### Density, band gap and mean nearest-neighbour distance of crystals with the cubic perovskite structure that contain fluorine

This table collects calculated density, band gap and mean nearest-neighbour distance for 11 crystals with the cubic perovskite structure that contain fluorine, obtained with WC in SIESTA. The mean atomic mass column is derived from the formula, not from the calculations.

| crystal | density (g/cm³) | band gap (eV) | mean nearest-neighbour distance (Å) | mean atomic mass (u) |
|---|---|---|---|---|
| CsPbF3 | 5.8 | 2.757 | 2.6198 | 79 |
| CsSrF3 | 4.3 | 6.396 | 2.5657 | 56 |
| CsSnF3 | 5.0 | 1.350 | 2.5413 | 62 |
| CsHgF3 | 7.0 | 0.913 | 2.4533 | 78 |
| CsCaF3 | 4.3 | 7.208 | 2.4192 | 46 |
| CsCdF3 | 5.8 | 3.298 | 2.3999 | 60 |
| KZnF3 | 4.0 | 4.125 | 2.1994 | 32 |
| KMgF3 | 3.1 | 7.004 | 2.1734 | 24 |
| MgHgF3 | 7.4 | 0.000 | 2.1564 | 56 |
| MgAuF3 | 7.6 | 0.000 | 2.1334 | 56 |
| LiMgF3 | 2.5 | 5.896 | 2.1084 | 18 |

The band gap tends to fall as the density rises across the table. The tendency does not hold for CsCaF3 and LiMgF3. Although CsCaF3 has a higher density, 4.3 g/cm³ against 2.5 g/cm³, its band gap of 7.208 eV is larger than the 5.896 eV of LiMgF3.